We calculated the Poisson's ratio, elastic constant C33 and elastic constant C13 of 11 crystals that contain cadmium with RPBE, using SIESTA 5.4.2, and collected the results in the table below.

| crystal | structure | Poisson's ratio | C33 (GPa) | C13 (GPa) |
|---|---|---|---|---|
| Cd2TeS | R3m | 0.3300 | 64.39 | 24 |
| Cd2SeS | P-4m2 | 0.3522 | 59.93 | 43 |
| CdHgSeS | P3m1 | 0.3528 | 68.47 | 28 |
| CdPb2Te3 | P-3m1 | 0.2911 | 54.72 | 28 |
| BeCdSeS | P3m1 | 0.3220 | 146.47 | 38 |
| Mg2Zn3Cd2Se7 | R3m | 0.3312 | 85.56 | 32 |
| CdPb2S3 | P-3m1 | 0.3110 | 84.26 | 40 |
| ZnCd2Te2S | P3m1 | 0.3423 | 68.70 | 25 |
| CdPb2Se3 | P-3m1 | 0.3108 | 67.25 | 32 |
| CdTe | wurtzite | 0.3382 | 55.66 | 23 |
| TiCdSO2 | P4/mmm | 0.2691 | 113.60 | 34 |

Of all the crystals listed, CdHgSeS has the highest Poisson's ratio at 0.3528, while TiCdSO2 has the lowest at 0.2691. The Poisson's ratio and the elastic constant C13 appear unrelated in this table, at least in any clear way. With Poisson's ratios of 0.3522 and 0.3528, Cd2SeS and CdHgSeS are almost level, but the elastic constant C13 separates them clearly: 43 GPa against 28 GPa. Among the 3 crystals that contain lead, the mean Poisson's ratio comes to 0.3043. The other crystals reach a mean of 0.3297.